### Crystals of space group C2/m that contain carbon: density of states near the Fermi level, density and volume per atom

VASP calculations at the PBEsol level gave the density of states near the Fermi level, density and volume per atom of the 8 crystals of space group C2/m that contain carbon listed here. Mean atomic masses are taken from the formula and were not calculated.

| crystal | mean atomic mass (u) | DOS within 0.2 eV of the Fermi level (states/eV per atom) | density (g/cm³) | volume per atom (Å³) |
|---|---|---|---|---|
| Zr2NbWC4 | 63 | 0.328 | 9.135 | 11.53 |
| ZrHfMo2C4 | 64 | 0.323 | 9.483 | 11.16 |
| Zr2Ta3C5 | 79 | 0.295 | 11.253 | 11.59 |
| ZrAlW2C4 | 67 | 0.291 | 10.473 | 10.58 |
| Cr2Al2C3 | 28 | 0.487 | 4.492 | 10.24 |
| Ta3Nb2C5 | 79 | 0.328 | 11.925 | 10.98 |
| SiSnC | 53 | 0.108 | 5.173 | 16.99 |
| Ta3AlC4 | 77 | 0.248 | 12.048 | 10.64 |

The highest density belongs to Ta3AlC4, the lowest to Cr2Al2C3. As a rule, a higher mean atomic mass goes with a higher density in this table. Zr2Ta3C5 runs against this: its mean atomic mass is higher than that of Ta3AlC4 (79 u against 77 u), but its density is lower (11.253 g/cm³ against 12.048 g/cm³). Zr2Ta3C5 is less dense than Ta3AlC4 although its atoms are heavier, because they take up more room: 11.59 Å³ per atom against 10.64 Å³. Density is mean atomic mass divided by volume per atom, so this accounts for the difference. Averaged over the 3 crystals that contain tantalum, the density is 11.742 g/cm³. The remaining crystals average 7.751 g/cm³.

Whether every crystal listed can be made is not settled by these calculations. Some are known only on paper.